**Mean nearest-neighbour distance, density, formation energy and minimum optical phonon frequency across a set of crystals of space group Amm2 that contain carbon**

For 12 crystals of space group Amm2 that contain carbon, we calculated the mean nearest-neighbour distance, density, formation energy and minimum optical phonon frequency with PET-MAD-S 1.6, running UPET. Here is what came out.

| crystal | mean nearest-neighbour distance (Å) | density (g/cm³) | formation energy (eV/atom) | min. optical phonon at Γ (cm⁻¹) |
|---|---|---|---|---|
| In2W2BC | 2.34 | 11.757 | 0.35 | 15.7 |
| Ga2W2BC | 2.23 | 11.380 | 0.34 | 24.9 |
| Ge7C | 2.24 | 5.152 | 0.40 | 39.0 |
| Cu3SeC | 2.11 | 7.423 | 0.51 | 47.7 |
| Al2W2BC | 2.15 | 10.840 | 0.15 | 58.7 |
| Ta2Nb3C2N3 | 2.23 | 10.542 | −1.01 | 77.2 |
| W2MoSiC2 | 2.25 | 11.797 | −0.05 | 91.2 |
| Si3PbC4 | 1.93 | 5.766 | 0.33 | 122.5 |
| Ta2NbCN2 | 2.10 | 11.771 | −1.02 | 173.9 |
| Ta2MoCN2 | 2.06 | 12.071 | −0.81 | 175.9 |
| Ta2VCN2 | 2.01 | 11.307 | −0.98 | 178.7 |
| LiBC5 | 1.57 | 2.095 | −0.22 | 235.7 |

Of the crystals in the table, Cu3SeC has the highest formation energy, at 0.51 eV/atom, and Ta2NbCN2 the lowest, at −1.02 eV/atom. As a rough rule here, the higher the formation energy, the lower the minimum optical phonon frequency. Compare LiBC5 with Ta2Nb3C2N3. The formation energy is higher for LiBC5 (−0.22 eV/atom against −1.01 eV/atom), but the minimum optical phonon frequency of LiBC5 is higher (235.7 cm⁻¹ against 77.2 cm⁻¹).